# Results for point defects in crystals that contain oxygen: gap between filled and empty levels and maximum shift of a host atom

For 6 point defects in crystals that contain oxygen, the gap between filled and empty levels and maximum shift of a host atom were calculated in SIESTA at the PBE+D3 level and are listed in the table.

```
crystal	crystal structure	defect	gap between filled and empty levels (eV)	max. shift of a host atom (Å)
GeSn3O8	Immm	Ge-on-Sn antisite (site 2 of 2), cell of 24 atoms	0.1	0.110
Na3Cu5O4	Cm	O vacancy (next to 2 Cu), cell of 23 atoms	0.8	0.439
GeSnO4	I-4m2	Ge vacancy, cell of 29 atoms	0.8	0.839
MgZn3O4	P3m1	O vacancy (site 2 of 4), cell of 31 atoms	1.2	0.160
MgZn2O3	P6_3mc	O interstitial, cell of 37 atoms	1.6	0.826
ZnO	wurtzite	O vacancy, cell of 35 atoms	2.0	0.296
```

The maximum shift of a host atom varies without a clear pattern when the crystals are ordered by gap between filled and empty levels.